The table below gives the ionisation energy and electron affinity of 12 films with (11-20) faces, all calculated with PBE+D3(BJ) in GPAW 26.7.0. Structural relaxation had been carried out earlier with PBEsol.

| crystal | crystal structure | film | ionisation energy (eV) | electron affinity (eV) |
|---|---|---|---|---|
| AlGaO3(11-20) | R3c | 4.9 Å | 6.8 | 4.71 |
| Ca2BrCl3(11-20) | P-6m2 | 9.4 Å | 5.9 | 1.88 |
| RbKCl2(11-20) | R-3m | 9.0 Å | 5.7 | 1.40 |
| Zn2CdSe2S(11-20) | P3m1 | 10.1 Å | 5.7 | 4.00 |
| GaAlP2(11-20) | P3m1 | 7.7 Å | 5.6 | 3.79 |
| AlInP2(11-20) | R3m | 6.0 Å | 5.3 | 4.77 |
| ZnPbPN(11-20) | P3m1 | 3.8 Å | 5.3 | 4.72 |
| Cd2AsCl(11-20) | R3m | 8.8 Å | 5.2 | 4.30 |
| GaTlAsP(11-20) | R3m | 6.2 Å | 5.0 | 4.57 |
| In3As2P(11-20) | P3m1 | 8.5 Å | 4.9 | 3.81 |
| Ga2SbAs(11-20) | R3m | 10.4 Å | 4.7 | 4.16 |
| GaIn2AsN2(11-20) | P3m1 | 5.4 Å | 4.7 | 4.45 |

No consistent connection between the electron affinity and the ionisation energy can be seen among these crystals. AlGaO3(11-20) and ZnPbPN(11-20) have almost the same electron affinity (4.71 eV and 4.72 eV), but their ionisation energies differ clearly: 6.8 eV against 5.3 eV. Splitting the table gives a mean electron affinity of 2.53 eV for the 3 crystals that contain chlorine and of 4.33 eV for all others.